With HSE06+D3(BJ) in VASP 6.6.1, we calculate the minimum direct gaps of 9 crystals that contain aluminium and list them below. r2SCAN supplies the relaxed structures on which these calculations rest. The formula fixes the mean atomic mass, so no calculation enters it.

```
crystal            minimum direct gap (eV)  mean atomic mass (u)
Al5InSb5As (Cm)                      1.280                  77.8
AlGa2SbAs2 (Pm)                      1.021                  73.0
Al2InAs2P (P3m1)                     2.261                  58.3
AlBP2 (P-4m2)                        1.517                  24.9
Al2GaSbAs2 (P3m1)                    0.789                  65.9
Al3In2As3P2 (R3m)                    1.662                  59.7
Al2InSbAs2 (P3m1)                    0.373                  73.4
AlIn4As3P2 (R3m)                     0.909                  77.3
Al7As6P (R3m)                        2.854                  47.8
```

Of all entries, Al7As6P shows the largest minimum direct gap (2.854 eV), while Al2InSbAs2 shows the smallest minimum direct gap (0.373 eV). The mean atomic mass and the minimum direct gap mostly move in opposite directions in this table. Compare Al5InSb5As and Al2GaSbAs2. The mean atomic mass of Al5InSb5As is higher, 77.8 u against 65.9 u, but its minimum direct gap is larger: 1.280 eV against 0.789 eV. Compare also Al2InAs2P and AlBP2: the mean atomic mass is 58.3 u for Al2InAs2P and 24.9 u for AlBP2, so Al2InAs2P has the higher mean atomic mass. The minimum direct gap, however, is larger for Al2InAs2P (2.261 eV) than for AlBP2 (1.517 eV). Splitting the table, we find a mean minimum direct gap of 0.866 eV among the 4 crystals that contain antimony and 1.841 eV among the remaining ones.